Work function and density of states near the Fermi level of films with (100) faces

The table below lists the work function and density of states near the Fermi level of 13 films with (100) faces, all calculated with PBE+rVV10L in VASP 6.6.1. The atomic positions and cell shapes come from an earlier relaxation with PBEsol.

```
crystal         crystal structure                     film  work function (eV)  DOS within 0.2 eV of the Fermi level (states/eV per atom)
VPd3(100)                  I4/mmm                    5.7 Å               4.684                                                       1.10
TiGe2(100)                   Fddd                    6.2 Å               4.075                                                       0.86
Ni2SiGe(100)                    –   9 Å, Ge at the surface               4.657                                                       0.37
VIr3(100)                  I4/mmm                    9.5 Å               5.069                                                       1.05
Fe4Ni(100)                      –  12 Å, Fe at the surface               4.240                                                       1.09
HfCoNiSi2(100)              I-4m2                    3.7 Å               4.410                                                       0.63
Fe3NiRu(100)                    –  12 Å, Ru at the surface               4.809                                                       1.39
TaNbN(100)                 P4/nmm                    7.8 Å               3.778                                                       0.75
Cu2AuSn(100)                 Ama2                    6.5 Å               4.612                                                       0.40
VNi4Si2Ge(100)                  –    9 Å, V at the surface               4.228                                                       0.67
NiPdSi2(100)               Pmn2_1                   10.2 Å               4.772                                                       0.38
Al5Ga(100)                   C2/m                   18.1 Å               4.281                                                       0.44
CuAg2Sn(100)               Pmn2_1                    9.2 Å               4.488                                                       0.27
```

Knowing the density of states near the Fermi level of a crystal in this table tells us little about its work function. The work function is largest for VIr3(100), at 5.069 eV, and smallest for TaNbN(100), at 3.778 eV.